Mean nearest-neighbour distance, density of states near the Fermi level and formation energy of crystals of space group Pm

Using VASP with PBEsol, I obtained mean nearest-neighbour distance, density of states near the Fermi level and formation energy for 17 crystals of space group Pm. These are listed in the table.

| crystal | mean nearest-neighbour distance (Å) | DOS within 0.2 eV of the Fermi level (states/eV per atom) | formation energy (eV/atom) |
|---|---|---|---|
| TaSi3C4 | 1.8135 | 0.2 | 0.62 |
| NbCrB7C | 1.8163 | 0.1 | -0.09 |
| FeNi3B4 | 1.9420 | 0.4 | -0.36 |
| Ga3InAs2N2 | 2.1284 | 0.1 | -0.14 |
| ZrHf3C2N2 | 2.2712 | 0.2 | -1.55 |
| Co3IrSi4 | 2.2828 | 0.4 | -0.65 |
| CoNi2PdGe4 | 2.3491 | 0.3 | -0.38 |
| CoPt3Si3Ge | 2.3618 | 0.3 | -0.66 |
| Ti2Co3PtSi2 | 2.3741 | 0.8 | -0.53 |
| Al2CoNi | 2.4169 | 0.6 | -0.33 |
| Hf3NiSi4 | 2.4672 | 0.5 | -0.64 |
| Ti2PtMoSi4 | 2.4690 | 0.5 | -0.55 |
| Hf2V2Si3Ge | 2.4804 | 0.7 | -0.52 |
| Al5CoNi2CuIr | 2.4849 | 0.4 | -0.63 |
| NiCu2Ag3Sn2 | 2.6959 | 0.4 | 0.02 |
| NaZrAl4 | 2.8239 | 0.5 | 0.00 |
| Ag2PdSn | 2.8344 | 0.4 | -0.21 |

I find the highest formation energy for TaSi3C4 (0.62 eV/atom) and the lowest for ZrHf3C2N2 (-1.55 eV/atom). No clear connection between the density of states near the Fermi level and the formation energy shows up in these results. Averaged over the 3 crystals that contain hafnium, the formation energy is -0.90 eV/atom, against -0.28 eV/atom for the remaining ones.